For 9 crystals of space group P-62m that contain germanium, the density, lattice parameter a and formation energy were calculated with PBEsol using VASP 6.6.1, and the results are given below.

| crystal | density (g/cm³) | a (Å) | formation energy (eV/atom) |
|---|---|---|---|
| V10Si3Ge3 | 6.349 | 7.1243 | -0.48 |
| Ti2Ge | 5.870 | 6.8926 | -0.68 |
| Y3GeF5 | 4.651 | 6.8535 | -3.06 |
| Pt2Ge | 16.844 | 6.7858 | -0.37 |
| Pd2Ge | 10.722 | 6.6734 | -0.58 |
| Ni2Ge | 9.093 | 6.5167 | -0.36 |
| Zr3Cu4Ge2 | 8.011 | 6.3641 | -0.54 |
| CoSiGe | 6.623 | 6.3159 | 0.17 |
| Ti3Ni3Si2Ge | 6.332 | 6.0717 | -0.81 |

In this table, the density and the lattice parameter a show no clear relation. Each step down the group in the series Ni2Ge 6.5167 Å, Pd2Ge 6.6734 Å, Pt2Ge 6.7858 Å leads to a higher lattice parameter a. The largest lattice parameter a belongs to V10Si3Ge3, at 7.1243 Å, while Ti3Ni3Si2Ge has the smallest, at 6.0717 Å.